What follows is a table of 15 silicon-doped crystals, each given with its substitution energy, distance to the site's neighbours and change in volume per atom. None of these figures was measured: they come from calculations with PET-OMAD-S, carried out in UPET.

```
crystal,crystal structure,defect,substitution energy (eV),mean distance to neighbours (Å),change in volume (%)
MgAl2Cu,Cmcm,"Si-doped, cell of 32 atoms",0.15,2.818,-0.716
InAs,rock salt,"Si-doped, cell of 32 atoms",1.05,2.808,-0.189
Al4W,Cm,"Si-doped, cell of 30 atoms",-0.13,2.749,-0.587
Ga2Cu,P4/mmm,"Si-doped, cell of 24 atoms",0.36,2.626,-0.442
In4AsP3,P-43m,"Si-doped, cell of 32 atoms",1.38,2.550,0.495
In6SbP5,Cm,"Si-doped, cell of 36 atoms",1.32,2.545,0.373
GaInSbAs,R3m,"Si-doped, cell of 28 atoms",1.02,2.521,0.109
AlRu,CsCl type,"Si-doped, cell of 32 atoms",-0.65,2.517,-0.562
ScNi2Sb,Heusler,"Si-doped, cell of 32 atoms",-0.64,2.464,-1.588
RuAs2,Pnnm,"Si-doped, cell of 24 atoms",0.24,2.442,-0.585
AlGa3SbAs3,P3m1,"Si-doped, cell of 32 atoms",0.89,2.428,-0.265
GaAlP2,P-4m2,"Si-doped, cell of 32 atoms",0.35,2.282,-0.653
CaNi2As2,I4/mmm,"Si-doped, cell of 25 atoms",-0.18,2.281,-0.883
SnO2,P4_2/mnm,"Si-doped, cell of 24 atoms",-2.01,1.853,-4.656
Al3Ga2InN6,Cm,"Si-doped, cell of 24 atoms",-1.14,1.787,-1.847
```

There is a general tendency for the substitution energy to be higher where the change in volume per atom is larger. The tendency does not hold everywhere. For Si-doped AlRu, the change in volume per atom is -0.562 %, above the -0.716 % of Si-doped MgAl2Cu, but the substitution energy of Si-doped AlRu, -0.65 eV, is lower than that of Si-doped MgAl2Cu, 0.15 eV. The largest change in volume per atom in the table belongs to Si-doped In4AsP3 (0.495 %), the smallest to Si-doped SnO2 (-4.656 %). The 3 crystals that contain phosphorus have a mean change in volume per atom of 0.072 %, the others one of -1.018 %. All defects are taken to be neutral. Their energies are given for atoms exchanged with the pure elements.